Below are the mean nearest-neighbour distance and density of states near the Fermi level for 11 crystals of space group P4/m, calculated with PBE as implemented in the unnamed code. The mean atomic mass column comes straight from the chemical formula rather than from the calculations.

| crystal | mean nearest-neighbour distance (Å) | DOS within 0.2 eV of the Fermi level (states/eV per atom) | mean atomic mass (u) |
|---|---|---|---|
| Al5CoNi4 | 2.4901 | 0.5 | 42.9 |
| Mg4GaNi5 | 2.5540 | 0.6 | 46.0 |
| Ti2Ga3 | 2.6610 | 0.6 | 61.0 |
| Zn4GaNi5 | 2.4922 | 0.5 | 62.5 |
| Ga3Mo2 | 2.5802 | 0.6 | 80.2 |
| GaCd4Ni5 | 2.5774 | 0.6 | 81.3 |
| La4InSi4Sn | 2.8258 | 0.5 | 90.2 |
| Ta2Ga3 | 2.6624 | 0.5 | 114.2 |
| Ga3W2 | 2.5839 | 0.5 | 115.4 |
| GaNi5Hg4 | 2.5912 | 0.6 | 116.6 |
| La4InSnPb4 | 3.1874 | 0.6 | 161.8 |

There is a general tendency for the mean nearest-neighbour distance to be larger where the mean atomic mass is higher, with some exceptions. The trend breaks for GaCd4Ni5 relative to Ti2Ga3, where a higher mean atomic mass (81.3 u rather than 61.0 u) comes with a mean nearest-neighbour distance that is smaller, namely 2.5774 Å rather than 2.6610 Å. The mean nearest-neighbour distance is largest for La4InSnPb4, at 3.1874 Å, and smallest for Al5CoNi4, at 2.4901 Å.